Here we compare 16 crystals that contain nitrogen in terms of their band gaps. The values were computed with LDA, using SIESTA 5.4.2. All structures were first relaxed with PBEsol and then used as they were. Only the mean atomic mass is not a calculated quantity here. It is determined by the chemical formula.

```
crystal     structure  band gap (eV)  mean atomic mass (u)
Si2CN4           Aea2            4.1                 17.74
Ge3N4           Fd-3m            2.0                 39.13
ScAlB2N4         P3m1            1.7                 18.70
ScAlInN3         P3m1            1.5                 38.13
Al2GaInN4        P3m1            1.4                 36.82
Sc3GaN4         P-6m2            1.2                 32.58
GaAlN2         P4/mmm            0.8                 31.18
In2BN3         P6_3mc            0.6                 47.08
AlIn3N4            Pm            0.6                 53.43
Al7As2P3N2       Imm2            0.3                 32.83
ZrTaN2           C2/m            0.0                 75.05
ZrTaN2            P-6            0.0                 75.05
ZrTaNb2N4        R-3m            0.0                 64.25
HfN         rock salt            0.0                 96.25
Al4SbAsN2        P3m1            0.0                 41.58
Nb4N3          I4/mmm            0.0                 59.09
```

There is a general tendency for the band gap to be smaller where the mean atomic mass is higher. The tendency breaks down for Ge3N4 and GaAlN2: Ge3N4 has the higher mean atomic mass of the two (39.13 u against 31.18 u), yet its band gap (2.0 eV) is larger than that of GaAlN2 (0.8 eV). The 3 crystals that contain tantalum have a mean band gap of 0.0 eV, the others one of 1.1 eV.